**Crystals of three elements and their density, shear modulus and elastic constant C33**

This table covers 9 crystals of three elements. It gives their density, shear modulus and elastic constant C33, calculated with PBEsol. The program was VASP 6.6.1.

\begin{tabular}{lrrr}
\hline
crystal & density (g/cm³) & shear modulus (GPa) & C33 (GPa) \\
\hline
TaWGe4 (P4/mmm) & 11.8 & 139 & 374.7 \\
Cs2HgO2 (I4/mmm) & 6.0 & 10 & 59.0 \\
Cu2CN2 (I4/mmm) & 4.7 & 26 & 234.4 \\
MgZn5Se6 (P3m1) & 5.0 & 25 & 112.1 \\
Nb2AlN (P6\_3/mmc) & 6.9 & 119 & 353.9 \\
VSiGe (P4/nmm) & 6.3 & 122 & 328.9 \\
TaRh2Ir (P4/mmm) & 16.7 & 187 & 502.6 \\
TaNbB2 (P4/mmm) & 10.3 & 170 & 602.8 \\
Sn3SeS2 (P-3m1) & 5.6 & 33 & 84.0 \\
\hline
\end{tabular}

The highest density belongs to TaRh2Ir, at 16.7 g/cm³. The lowest density belongs to Cu2CN2, at 4.7 g/cm³. There is a positive tendency. Where the shear modulus is higher, the density is mostly higher too. An exception: Cu2CN2 has a higher shear modulus than Cs2HgO2 (26 GPa against 10 GPa). Its density is lower all the same (4.7 g/cm³ against 6.0 g/cm³).